The following 16 point defects in crystals that contain calcium were calculated with PBEsol in Quantum ESPRESSO, and the table reports their maximum atomic spin moment and maximum gap near the Fermi level.

| crystal | crystal structure | defect | max. spin moment of an atom (μB) | max. gap near the Fermi level (eV) |
|---|---|---|---|---|
| CaNi2O4 | I4_1/a | Ni vacancy, cell of 27 atoms | 0.66 | 0.2 |
| Ca4Sb2Se | P-6m2 | 12.5% Sn | 0.06 | 0.3 |
| Ca3MnO4 | C2/m | 8.33% Sc, +0.5% biaxial strain in the (010) plane | 4.06 | 0.8 |
| Ca2BrN | R-3m | Br interstitial, +2.25% biaxial strain in the (0001) plane, cell of 29 atoms | 0.60 | 1.3 |
| CaPdF6 | R-3 | La-doped, cell of 32 atoms | 0.19 | 1.5 |
| CaLi2GeSO3 | Cm | Sb-doped, cell of 32 atoms | 0.18 | 1.8 |
| CaIn2O4 | spinel | Ca vacancy, cell of 27 atoms | 0.43 | 1.8 |
| CaB2H8 | P4_2/m | 12.5% Zn | 0.12 | 2.0 |
| Sr2CaTeO6 | P2_1/c | 4.17% N | 0.58 | 2.2 |
| CaMg4O5 | R-3m | 6.67% P | 0.35 | 2.5 |
| CaSO4 | Pmn2_1 | S vacancy, cell of 23 atoms | 1.59 | 3.1 |
| CaH2CClO3 | C2/m | Li interstitial, cell of 33 atoms | 0.09 | 3.1 |
| Ca3SiO5 | R3m | Ca vacancy (site 1 of 3), cell of 26 atoms | 0.41 | 3.5 |
| CaCl2 | Pnnm | 12.5% S | 0.64 | 3.5 |
| SrCa3F8 | Pm-3m | 12.5% O | 0.83 | 5.1 |
| CaF2 | fluorite | F vacancy, cell of 47 atoms | 0.03 | 5.6 |

In this set of crystals, the maximum atomic spin moment shows no clear dependence on the maximum gap near the Fermi level.